### Band gap and electron affinity of films that contain sodium

For 9 films that contain sodium, the table gives the band gap and electron affinity as calculated with PBEsol+D3(BJ) in SIESTA. All structures come from a prior relaxation with PBEsol.

| crystal | crystal structure | film | band gap (eV) | electron affinity (eV) |
|---|---|---|---|---|
| Na3AlGeSe(010) | Ima2 | 6.9 Å | 0.7 | 1.5 |
| Na3Ag2I5(110) | – | 11 Å, Ag at the surface | 1.9 | 4.3 |
| NaAlO2(11-20) | R-3m | 5.7 Å | 3.8 | 1.8 |
| NaAgO2(100) | C2/m | 5.6 Å | 0.6 | 4.9 |
| Na3Li2I5(110) | – | 11 Å, Li at the surface | 3.2 | 2.6 |
| NaI(110) | – | 11 Å, Na at the surface | 3.4 | 2.0 |
| Na2HF(110) | P4/mmm | 9.4 Å | 3.9 | 0.4 |
| NaInTe2(101) | I4/mcm | 8.1 Å | 1.1 | 3.7 |
| Rb2Na3I5(110) | – | 11 Å, Rb at the surface | 3.7 | 0.5 |

- The band gap ranges from 0.6 eV for NaAgO2(100) to 3.9 eV for Na2HF(110).
- Crystals with a larger electron affinity mostly have a smaller band gap.
- The tendency does not hold for Na3Li2I5(110) and Na3AlGeSe(010). With 2.6 eV against 1.5 eV, Na3Li2I5(110) has the larger electron affinity, yet its band gap (3.2 eV) is larger than that of Na3AlGeSe(010) (0.7 eV).